What follows is a table of volume per atom and formation energy for 12 crystals that contain carbon, computed with CP2K 2026.2 at the rev-vdW-DF2 level. The column with the mean atomic mass is taken from the formula of each crystal rather than from the calculations.

```
crystal              mean atomic mass (u)  volume per atom (Å³)  formation energy (eV/atom)
HfSi2Te8C (P3m1)                   105.62                  56.4                        0.72
Si2GeC2 (R3m)                       30.56                  12.7                        0.26
AlBSeC (P3m1)                       32.19                  12.6                        0.26
Sr3Zr3In2C2 (P-4m2)                 79.02                  23.9                       −0.09
YRe2GeC (Cmcm)                     109.19                  16.1                       −0.25
Y2Re4SiGeC2 (Amm2)                 104.74                  15.8                       −0.36
Nb3C2 (P-3m1)                       60.55                  13.0                       −0.58
Hf2TaNbWC5 (Cm)                     87.47                  11.3                       −0.76
Ta2Nb2WMoC3N3 (Cm)                  75.46                  10.5                       −0.81
ZrTa2C3 (P-3m1)                     81.53                  11.7                       −0.88
Zr2TaC3 (P-3m1)                     66.57                  12.3                       −0.96
Hf4TaNb2C7 (Cm)                     83.20                  11.8                       −0.98
```

- The volume per atom ranges from 10.5 Å³ for Ta2Nb2WMoC3N3 up to 56.4 Å³ for HfSi2Te8C.
- A larger volume per atom mostly goes together with a higher formation energy in this set, with some exceptions.
- An example that runs the other way is Y2Re4SiGeC2, whose volume per atom of 15.8 Å³ is larger than the 12.6 Å³ of AlBSeC, while its formation energy, −0.36 eV/atom, is lower than the 0.26 eV/atom found for AlBSeC.
- For the 3 crystals that contain silicon, the mean volume per atom comes to 28.3 Å³, against 13.7 Å³ for the other entries.